The table lists electron affinity, minimum direct gap and ionisation energy for 6 films with (100) faces, calculated with HSE06+D3(BJ) in the unnamed plane-wave code. Prior to these calculations, all structures had been relaxed with PBEsol.

\begin{tabular}{lrrrrr}
\hline
crystal & crystal structure & film & electron affinity (eV) & minimum direct gap (eV) & ionisation energy (eV) \\
\hline
TiCdCu2S4(100) & I-42m & 13.6 Å & 5.65 & 1.521 & 6.9 \\
BiVO4(100) & P4/nbm & 11.2 Å & 4.99 & 2.801 & 7.8 \\
Zr4P4C(100) & I4/mmm & 4.6 Å & 3.42 & 1.161 & 4.6 \\
Sc4InN5(100) & C2/m & 18.4 Å & 3.18 & 1.114 & 3.6 \\
ZrTiO4(100) & Pmn2\_1 & 7.8 Å & 2.89 & 5.523 & 8.4 \\
Sc5AlN6(100) & C2/m & 13.2 Å & 2.70 & 1.120 & 3.8 \\
\hline
\end{tabular}

The ionisation energy ranges from 3.6 eV for Sc4InN5(100) to 8.4 eV for ZrTiO4(100). Sorted by ionisation energy, the crystals appear in exactly the same order as when sorted by minimum direct gap.